Listed below are 6 crystals that contain silicon with their mean nearest-neighbour distance, effective electron mass and density, each worked out in GPAW with PW91.

| crystal | mean nearest-neighbour distance (Å) | electron mass (mₑ) | density (g/cm³) |
|---|---|---|---|
| TiSiO4 (F-43m) | 1.67 | 3.9 | 1.84 |
| TiSiO4 (Cmmm) | 1.84 | 0.8 | 4.13 |
| SnSiO4 (I-4) | 1.70 | 0.6 | 3.16 |
| HfSiC2 (P3m1) | 1.99 | 0.6 | 7.18 |
| HfSiO4 (Cmmm) | 1.87 | 0.5 | 7.16 |
| Si2Ge (P3m1) | 2.40 | 0.3 | 3.32 |

The mean nearest-neighbour distance ranges from 1.67 Å for TiSiO4 (F-43m) up to 2.40 Å for Si2Ge. If you sort the crystals by effective electron mass, the mean nearest-neighbour distance generally falls as you go, if not at every single step. TiSiO4 (Cmmm) goes against this: its effective electron mass is larger than that of SnSiO4 (0.8 mₑ against 0.6 mₑ), yet its mean nearest-neighbour distance is larger (1.84 Å against 1.70 Å).